### Results for films with (010) faces that contain germanium: work function, mean nearest-neighbour distance and surface energy

For 8 films with (010) faces that contain germanium, the work function, mean nearest-neighbour distance and surface energy were calculated with PBEsol using GPAW 26.7.0, and the results are given below.

| crystal | crystal structure | film | work function (eV) | mean nearest-neighbour distance (Å) | surface energy (J/m²) |
|---|---|---|---|---|---|
| PtGe(010) | Pnma | 5.5 Å | 4.771 | 2.461 | 1.4 |
| Si3GeC2(010) | Cc | 5.1 Å | 5.096 | 1.944 | 1.5 |
| TiPtGe2(010) | Pmc2_1 | 19.3 Å | 4.876 | 2.533 | 1.5 |
| TiGe2(010) | Immm | 8.8 Å | 4.255 | 2.705 | 1.6 |
| CoPtSiGe(010) | Pmc2_1 | 18.1 Å | 4.725 | 2.311 | 2.0 |
| TaWSi2Ge2(010) | Amm2 | 4.6 Å | 4.543 | 2.576 | 2.0 |
| NbWSi3Ge(010) | Amm2 | 4.6 Å | 4.350 | 2.531 | 2.2 |
| TiNiGe(010) | Pnma | 7.4 Å | 4.487 | 2.381 | 2.5 |

A tendency is seen for the work function to be smaller where the surface energy is higher. Against this tendency, the work function of TiNiGe(010) (4.487 eV) is larger than that of TiGe2(010) (4.255 eV), even though the surface energy of TiNiGe(010) (2.5 J/m²) is higher than that of TiGe2(010) (1.6 J/m²). The surface energy ranges from 1.4 J/m² for PtGe(010) to 2.5 J/m² for TiNiGe(010).